Worked example: volume per atom and density of crystals that contain fluorine

For this exercise we calculated the volume per atom and density of 8 crystals that contain fluorine with PBE+D3(BJ), using VASP, and collected the results in the table. The column with the mean atomic mass comes straight from the formula, not from the calculations.

```
crystal            volume per atom (Å³)  density (g/cm³)  mean atomic mass (u)
HgF2 (fluorite)                    14.8            8.953                    80
CdF2 (fluorite)                    13.5            6.158                    50
Y2CF2 (P-3m1)                      14.6            5.168                    46
PF2 (cubic Laves)                  10.8            3.528                    23
GeF4 (I-43m)                       16.7            2.961                    30
KF (rock salt)                     19.1            2.523                    29
HClF2 (P4mm)                       15.5            1.994                    19
Na2F (CdI2 type)                   18.9            1.899                    22
```

The volume per atom ranges from 10.8 Å³ for PF2 to 19.1 Å³ for KF. In most cases, the crystal with the larger volume per atom has the lower density. A counterexample is found in HgF2 and PF2: 14.8 Å³ against 10.8 Å³ in volume per atom, so HgF2 has the larger volume per atom, but 8.953 g/cm³ against 3.528 g/cm³ in density, so its density is higher. Compared with PF2, the crystal HgF2 packs its atoms less tightly but is still denser. Its atoms are heavier on average, 80 u against 23 u. With density equal to mean atomic mass divided by volume per atom, the heavier atoms explain the difference completely. Compare HgF2 and Y2CF2. The volume per atom hardly differs (14.8 Å³ against 14.6 Å³), while the density differs clearly (8.953 g/cm³ against 5.168 g/cm³).